Computed band gap, formation energy and density for crystals that contain aluminium

We used GPAW with PW91 to calculate the band gap, formation energy and density of 11 crystals that contain aluminium. The table shows the values.

| crystal | band gap (eV) | formation energy (eV/atom) | density (g/cm³) |
|---|---|---|---|
| Lu2ScAlO6 (P4/mmm) | 2.75 | -3.02 | 7.6 |
| AlNi2Ge (Heusler) | 0.00 | -0.36 | 7.3 |
| TiAlNi2 (Heusler) | 0.00 | -0.63 | 6.2 |
| TiAl6W (P4/mmm) | 0.00 | -0.28 | 5.3 |
| YAlO3 (R-3c) | 5.11 | -3.35 | 5.3 |
| Al3Rh (Cu3Au type) | 0.00 | -0.48 | 5.2 |
| Y2ScAlO6 (P4/mmm) | 2.45 | -3.17 | 5.0 |
| YAlO3 (P3m1) | 2.68 | -3.07 | 4.3 |
| Ti4Al3Si4Ge (C2) | 0.00 | -0.39 | 4.1 |
| AlGa4InP6 (P3m1) | 0.99 | -0.42 | 3.8 |
| Al2SbP (Pmn2_1) | 0.59 | -0.40 | 3.4 |

Where the band gap is larger, the formation energy is usually lower. For Al2SbP and TiAlNi2 the order is not as expected. Al2SbP has a larger band gap (0.59 eV against 0.00 eV) and a higher formation energy (-0.40 eV/atom against -0.63 eV/atom). Lu2ScAlO6 and Y2ScAlO6 likewise depart from the trend. Of the two, Lu2ScAlO6 has the larger band gap (2.75 eV and 2.45 eV). The formation energy of Lu2ScAlO6 (-3.02 eV/atom) is nonetheless higher than that of Y2ScAlO6 (-3.17 eV/atom). For the 4 crystals that contain oxygen, the mean band gap is 3.25 eV, against 0.23 eV for the rest.